## Computed basal-plane phonon-limited resistivity at 300 K, c-axis product of resistivity and mean free path and mean nearest-neighbour distance for crystals of space group P-6m2

The table lists basal-plane phonon-limited resistivity at 300 K, c-axis product of resistivity and mean free path and mean nearest-neighbour distance for 10 crystals of space group P-6m2. All values were calculated with r2SCAN in the unnamed plane-wave code.

```
crystal	basal-plane phonon-limited resistivity at 300 K (μΩ cm)	c-axis product of resistivity and mean free path (×10⁻¹⁶ Ω m²)	mean nearest-neighbour distance (Å)
VMoN2	11.7	90.225	2.1027
NbVN2	22.5	19.129	2.1221
TiTaN2	49.3	6.726	2.1598
HfTaN2	41.4	8.208	2.2186
ZrTaN2	39.8	7.799	2.2245
Mo2AsP	15.6	9.292	2.4791
NbRuGe	35.1	6.305	2.5981
CuRu5	10.2	10.861	2.6097
AlRu5	9.9	23.751	2.6208
Pd3Pt	17.3	8.371	2.7388
```

Where the basal-plane phonon-limited resistivity at 300 K is higher, the c-axis product of resistivity and mean free path is mostly smaller. Compare NbVN2 and Mo2AsP. The basal-plane phonon-limited resistivity at 300 K is higher for NbVN2 (22.5 μΩ cm) than for Mo2AsP (15.6 μΩ cm). The c-axis product of resistivity and mean free path is larger for NbVN2 (19.129 ×10⁻¹⁶ Ω m²) than for Mo2AsP (9.292 ×10⁻¹⁶ Ω m²). The table can be split by whether the crystals contain tantalum. The 3 that do have a mean basal-plane phonon-limited resistivity at 300 K of 43.5 μΩ cm. The others have a mean of 17.5 μΩ cm.